I used SIESTA with vdW-DF-cx to calculate the work function, maximum atomic spin moment and density of states near the Fermi level of 8 films that contain nickel. The table collects the results. All calculations start from structures that I relaxed earlier with PBEsol.

| crystal | crystal structure | film | work function (eV) | max. spin moment of an atom (μB) | DOS within 0.2 eV of the Fermi level (states/eV per atom) |
|---|---|---|---|---|---|
| Ni2Pt(001) | P2/m | 6.3 Å | 5.36 | 0.848 | 1.732 |
| NiPd3(001) | C2/c | 4.4 Å | 5.27 | 0.998 | 1.693 |
| NiPt(11-20) | WC type | 8.0 Å | 5.00 | 0.838 | 1.646 |
| Fe3Ni5Ru2(110) | – | 9 Å, Ru at the surface | 4.83 | 2.549 | 1.486 |
| Fe5CoNi2(010) | Cmm2 | 5.8 Å | 4.75 | 2.979 | 1.014 |
| CoNiRu(010) | Pmm2 | 5.3 Å | 4.67 | 1.508 | 1.628 |
| Fe3Co2Ni5(110) | – | 9 Å, Co at the surface | 4.47 | 2.580 | 1.028 |
| FeNi(100) | P4/nmm | 3.7 Å | 4.08 | 2.895 | 1.282 |

As a rule, the density of states near the Fermi level falls as the maximum atomic spin moment rises in this table, though not in every case. I note Ni2Pt(001) and NiPt(11-20) as one departure from the rule. The maximum atomic spin moment of Ni2Pt(001) (0.848 μB) is larger than that of NiPt(11-20) (0.838 μB), and still its density of states near the Fermi level, 1.732 states/eV per atom, is higher than 1.646 states/eV per atom. For the crystals that contain iron, 4 in all, the maximum atomic spin moment averages 2.751 μB, while the others average 1.048 μB.